# Computed values of work function and density of states near the Fermi level for films that contain aluminium

In the table that follows, 13 films that contain aluminium are listed together with their work function and density of states near the Fermi level, as calculated with LDA in GPAW. The crystal structures had been relaxed beforehand with PBE.

```
crystal         crystal structure                     film  work function (eV)  DOS within 0.2 eV of the Fermi level (states/eV per atom)
AlGaCo2(110)               P4/mmm                    4.1 Å                4.88                                                      1.503
TiAl(10-10)                 P-3m1                    7.7 Å                4.14                                                      1.121
AlCo(11-20)                  R-3m                    6.8 Å                4.32                                                      1.106
AlFe(110)               CsCl type                   10.2 Å                4.74                                                      1.066
Ta5Al4Ni6(110)                  –  11 Å, Al at the surface                4.34                                                      0.771
Al2Mo3Ge4(001)                  –  12 Å, Al at the surface                3.63                                                      0.770
TiAl4W(010)                  Amm2                    9.6 Å                4.51                                                      0.678
AlGa2Co3(110)                   –  12 Å, Al at the surface                5.09                                                      0.609
GaAlSb2(010)                   Cm                    8.4 Å                4.66                                                      0.443
AlCu3(100)                   Pmmn                    8.5 Å                4.91                                                      0.383
Al3Cu2(10-10)               P-3m1                   10.8 Å                4.75                                                      0.378
AlGaCd(001)                     –   9 Å, Cd at the surface                4.17                                                      0.358
AlCu(001)                       –  13 Å, Cu at the surface                4.69                                                      0.262
```

Among the crystals listed, AlGaCo2(110) has the highest density of states near the Fermi level, at 1.503 states/eV per atom, whereas the lowest density of states near the Fermi level, 0.262 states/eV per atom, belongs to AlCu(001). When the entries are compared, no systematic connection is found between the density of states near the Fermi level and the work function. The 3 crystals that contain copper have a mean density of states near the Fermi level of 0.341 states/eV per atom, while the mean for the remaining crystals is 0.843 states/eV per atom.